## Table of minimum direct gaps for crystals of space group R3m

The table lists the minimum direct gaps of 12 crystals of space group R3m, calculated with HSE06@PBE in GPAW. Structural relaxation preceded the calculations and was done with PBE+D3(BJ). The mean atomic masses are determined by the formulas, not by the calculations.

| crystal | mean atomic mass (u) | minimum direct gap (eV) |
|---|---|---|
| LiYH2F2 | 23 | 5.00 |
| LiYPCl | 41 | 3.16 |
| YInSe2S | 79 | 2.50 |
| WO2 | 72 | 2.24 |
| In2PBr | 85 | 1.78 |
| SiPbAsP | 85 | 1.58 |
| LuAgPF | 83 | 1.56 |
| CdPbTeSe | 132 | 1.38 |
| InSbTeSe2 | 104 | 1.18 |
| InSbS3 | 67 | 1.17 |
| BiSbTeSe2 | 123 | 0.70 |
| SbAsTe2S | 97 | 0.42 |

No crystal in the table exceeds the minimum direct gap of LiYH2F2, which is 5.00 eV, and none falls below that of SbAsTe2S, which is 0.42 eV. There is a general tendency for the minimum direct gap to be smaller where the mean atomic mass is higher. In2PBr and InSbS3 run against this tendency. Although the mean atomic mass of In2PBr is higher, 85 u as against 67 u, its minimum direct gap (1.78 eV) is larger than that of InSbS3 (1.17 eV). The 3 crystals that contain yttrium have a mean minimum direct gap of 3.55 eV. For the others the mean is 1.33 eV.